This table holds calculated values of the mean nearest-neighbour distance, maximum zone-centre phonon frequency without LO shift, minimum optical phonon frequency and lattice thermal conductivity at 300 K for 7 crystals that contain oxygen, obtained with PBEsol in the unnamed code.

| crystal | structure | mean nearest-neighbour distance (Å) | max. phonon at Γ, no LO shift (cm⁻¹) | min. optical phonon at Γ (cm⁻¹) | lattice thermal conductivity at 300 K (W/(m K)) |
|---|---|---|---|---|---|
| ScPO4 | I4_1/amd | 1.65 | 1061.0 | 118 | 16 |
| InPO4 | I4_1/amd | 1.66 | 1029.7 | 98 | 7 |
| Al2O3 | C2/m | 1.79 | 816.0 | 186 | 35 |
| TiO2 | Pbcn | 1.87 | 805.9 | 145 | 7 |
| NaAlO2 | P4_12_12 | 1.89 | 854.8 | 59 | 5 |
| HfO2 | Pca2_1 | 2.06 | 725.5 | 120 | 11 |
| ZrO2 | Pca2_1 | 2.07 | 711.3 | 124 | 9 |

The mean nearest-neighbour distance and the maximum zone-centre phonon frequency without LO shift largely run against each other: a larger mean nearest-neighbour distance usually comes with a lower maximum zone-centre phonon frequency without LO shift. An exception is NaAlO2: its mean nearest-neighbour distance of 1.89 Å is larger than that of Al2O3 (1.79 Å), while its maximum zone-centre phonon frequency without LO shift of 854.8 cm⁻¹ is higher than that of Al2O3 (816.0 cm⁻¹). ZrO2 has the largest mean nearest-neighbour distance in the table, 2.07 Å, and ScPO4 has the smallest, 1.65 Å.